# Calculated band gap and ionisation energy across films that contain phosphorus

We run GPAW with r2SCAN on 9 films that contain phosphorus and report their calculated band gap and ionisation energy in the table. Before these calculations, we relax the crystal structures with PBEsol.

| crystal | crystal structure | film | band gap (eV) | ionisation energy (eV) |
|---|---|---|---|---|
| ZnGaPS(11-20) | R3m | 7.6 Å | 2.330 | 5.99 |
| AlP(10-10) | wurtzite | 10.0 Å | 2.152 | 5.97 |
| Al2GaIn2P5(010) | Cm | 4.0 Å | 2.274 | 5.92 |
| Al3As2P(11-20) | P3m1 | 9.9 Å | 1.134 | 5.73 |
| GaP(110) | zinc blende | 5.8 Å | 0.614 | 5.64 |
| Ga4InAs2P3(010) | Cm | 4.0 Å | 2.006 | 5.63 |
| Ga2InP3(100) | Imm2 | 7.9 Å | 1.546 | 5.57 |
| YInP2(110) | – | 8 Å, Y at the surface | 0.814 | 4.58 |
| Ba5P4(100) | Pnma | 8.3 Å | 0.813 | 2.10 |

The ionisation energy reaches its maximum for ZnGaPS(11-20) (5.99 eV) and its minimum for Ba5P4(100) (2.10 eV). Crystals with a larger band gap mostly have a higher ionisation energy as well. An exception is Ga4InAs2P3(010), whose band gap of 2.006 eV is larger than that of Al3As2P(11-20) (1.134 eV), while its ionisation energy, 5.63 eV, is lower than that of Al3As2P(11-20), 5.73 eV. The comparison of Ga2InP3(100) with GaP(110) gives a further exception. With 1.546 eV against 0.614 eV, Ga2InP3(100) has the larger band gap, while its ionisation energy of 5.57 eV is lower than the 5.64 eV of GaP(110).